## Films that contain phosphorus: ionisation energy, minimum direct gap and electron affinity

The table below gives the ionisation energy, minimum direct gap and electron affinity of 11 films that contain phosphorus, calculated with LDA in VASP. The geometries used here are not relaxed with the same method as the properties. They come from an earlier relaxation with r2SCAN.

```
crystal            crystal structure    film  ionisation energy (eV)  minimum direct gap (eV)  electron affinity (eV)
Al2SbP(11-20)                   P3m1  18.4 Å                    4.81                     0.76                     4.1
In3AsPN(11-20)                  P3m1   7.9 Å                    5.30                     0.63                     4.7
Ga3As2P(100)                   I-4m2   6.0 Å                    5.31                     0.74                     5.1
In3AsP2(010)                    Imm2   6.3 Å                    5.23                     0.87                     4.8
Al4As3P(010)                      Cm   4.0 Å                    5.95                     2.15                     3.9
AlGa3InP5(11-20)                 R3m   7.8 Å                    5.61                     1.57                     4.4
HgP4(010)                     P2_1/c  15.6 Å                    5.14                     0.47                     4.7
Al2GaIn2P5(11-20)                R3m   8.0 Å                    5.66                     1.60                     4.3
B2PN(11-20)                      R3m   5.8 Å                    5.57                     1.13                     4.5
Al4GaAsP4(11-20)                 R3m   7.8 Å                    5.76                     1.48                     4.5
Ga5AsP3N(100)                   Imm2   7.5 Å                    5.15                     0.42                     4.7
```

The largest minimum direct gap in the table belongs to Al4As3P(010) (2.15 eV). The smallest minimum direct gap belongs to Ga5AsP3N(100) (0.42 eV). Crystals with a higher ionisation energy tend, on the whole, to have a larger minimum direct gap as well. In3AsPN(11-20) and Al2SbP(11-20) illustrate an exception: the ionisation energy of In3AsPN(11-20) (5.30 eV) is higher than that of Al2SbP(11-20) (4.81 eV), but the minimum direct gap of In3AsPN(11-20) (0.63 eV) is smaller than that of Al2SbP(11-20) (0.76 eV). Splitting the table, the 5 entries that contain aluminium average 1.51 eV in minimum direct gap, compared with 0.71 eV for the others.